Poisson's ratio and minimum optical phonon frequency of crystals that contain tin: calculated values

Calculations with MACE-MPA-0 in MACE 0.3.16 gave the Poisson's ratio and minimum optical phonon frequency of 6 crystals that contain tin, which the table reports. The column of mean atomic mass is derived from the formula alone.

```
crystal      structure  Poisson's ratio  mean atomic mass (u)  min. optical phonon at Γ (cm⁻¹)
Mg2SiSnO6           R3            0.260                  29.1                              190
Li2ZnSnS4          I-4            0.275                  40.8                              100
Li2SnO3         Cmc2_1            0.286                  30.1                               95
Hf4Hg3SnO12       Im-3            0.347                  81.3                             −100
MgIn2SnO6        P-6m2            0.401                  46.9                              −27
Si4Ge2SnC3        P3m1            0.402                  41.2                               19
```

As a tendency, the crystals with the higher mean atomic masses have the lower minimum optical phonon frequencies. The tendency does not hold for Li2ZnSnS4 compared with Li2SnO3. Although the mean atomic mass of Li2ZnSnS4 is higher, at 40.8 u against 30.1 u, its minimum optical phonon frequency of 100 cm⁻¹ is higher than the 95 cm⁻¹ of Li2SnO3. In the table of phonon frequencies, a negative value stands for an imaginary mode. Such a mode shows that the structure is unstable as given.